**Degree of spin polarisation near the Fermi level, formation energy and net spin moment per atom computed for a set of crystals that contain manganese**

Calculations with PBE in VASP gave the degree of spin polarisation near the Fermi level, formation energy and net spin moment per atom of the 9 crystals that contain manganese listed here. The column for mean atomic mass was derived from the chemical formula, not calculated.

```
crystal              mean atomic mass (u)  degree of spin polarisation (%)  formation energy (eV/atom)  net moment per atom (μB)
Mn2AlC2 (Cmmm)                       32.2                              4.2                      0.3863                     0.165
MnAl3O6 (R3)                         23.2                            100.0                     -2.6230                     0.400
YbMnReSb2 (P3m1)                    131.5                             49.1                     -0.0059                     0.470
MnGaNiAg (P4mm)                      72.8                             31.7                     -0.0240                     0.808
MnCo2RuPb2 (P-3m1)                  114.7                             19.2                      0.3791                     0.934
NbMnBi2 (P-3m1)                     141.5                             13.5                      0.3043                     0.948
Mn6SnBi (P-6m2)                      82.2                              4.7                      0.2461                     1.302
Mn3GaFe3Ge (P4mm)                    59.3                             21.1                     -0.0832                     1.485
MnFe4CoNi2 (P4/mmm)                  56.8                             47.3                      0.0693                     1.992
```

Of all entries, the degree of spin polarisation near the Fermi level of MnAl3O6 was highest (100.0 %), and that of Mn2AlC2 was lowest (4.2 %). Crystals with a higher formation energy mostly had a lower degree of spin polarisation near the Fermi level. One exception was YbMnReSb2: its formation energy was higher than that of Mn3GaFe3Ge (-0.0059 eV/atom against -0.0832 eV/atom), yet its degree of spin polarisation near the Fermi level was higher (49.1 % against 21.1 %).